Thallium-doped crystals: change in volume per atom, distance to the site's neighbours and maximum gap near the Fermi level

Here are 9 thallium-doped crystals, and for each one we've got the change in volume per atom, distance to the site's neighbours and maximum gap near the Fermi level, computed with PBEsol using the unnamed plane-wave code.

```
crystal     crystal structure                      defect  change in volume (%)  mean distance to neighbours (Å)  max. gap near the Fermi level (eV)
Al4C3                    R-3m  Tl-doped, cell of 49 atoms                 1.819                             2.09                               1.416
SiN2                     Pa-3  Tl-doped, cell of 48 atoms                 3.984                             2.15                               3.973
Zn3AlInO6                 R3m  Tl-doped, cell of 44 atoms                 2.484                             2.20                               0.783
BaIn2O4                P2_1/m  Tl-doped, cell of 28 atoms                 1.063                             2.30                               1.863
Y2CdS4                 spinel  Tl-doped, cell of 28 atoms                 1.483                             2.66                               0.216
InAg2BSe4                 I-4  Tl-doped, cell of 32 atoms                 0.636                             2.69                               0.285
ZnCdSi2As4                I-4  Tl-doped, cell of 40 atoms                 1.270                             2.69                               0.691
ZrTiPb2O6                Pmm2  Tl-doped, cell of 40 atoms                -0.174                             2.75                               1.987
Nb2FePtSn2              I-42d  Tl-doped, cell of 24 atoms                 0.439                             2.89                               0.438
```

The range of distance to the site's neighbours runs from 2.09 Å for Tl-doped Al4C3 up to 2.89 Å for Tl-doped Nb2FePtSn2. Distance to the site's neighbours and change in volume per atom mostly pull in opposite directions in this table. It doesn't hold for Tl-doped SiN2 compared with Tl-doped Al4C3. Its distance to the site's neighbours is larger (2.15 Å against 2.09 Å), yet its change in volume per atom, at 3.984 %, is larger than that of Tl-doped Al4C3, at 1.819 %.